Minimum direct gaps of crystals that contain lead

We calculated the minimum direct gaps of 13 crystals that contain lead with PBE, using VASP 6.6.1. The table collects the results. The geometries come from an earlier relaxation with PBEsol, not from the method used for the values. The mean atomic mass is not a calculated result. It follows from the formula.

```
crystal     structure  mean atomic mass (u)  minimum direct gap (eV)
Pb3SeS2         P-3m1                 127.4                     0.27
Pb2TeSe        Pmc2_1                 155.2                     0.40
Pb5Te4Se       I4/mmm                 162.5                     0.45
PbTe        rock salt                 167.4                     0.70
Zn3PbTe4       P6_3mc                 114.2                     1.10
CsRbPb2I6      P4/mmm                 139.4                     1.27
ZnPbSe2          P3m1                 107.6                     1.40
Na4PbO4           P-1                  40.4                     1.41
Sr2HfPbO6        Pmm2                  65.7                     1.47
LaTaPb2O6        Pmm2                  83.0                     2.06
MoPbO4         I4_1/a                  61.2                     2.72
HfTiPb2O6        P4mm                  73.7                     2.89
PbF2       P2_12_12_1                  81.7                     4.36
```

The minimum direct gap ranges from 0.27 eV for Pb3SeS2 up to 4.36 eV for PbF2. Crystals with a higher mean atomic mass mostly have a smaller minimum direct gap. Compare PbF2 and Na4PbO4. The mean atomic mass of PbF2 is higher, 81.7 u against 40.4 u, but its minimum direct gap is larger: 4.36 eV against 1.41 eV. Mean minimum direct gap: 0.63 eV for the 4 crystals that contain selenium, 2.00 eV for all others.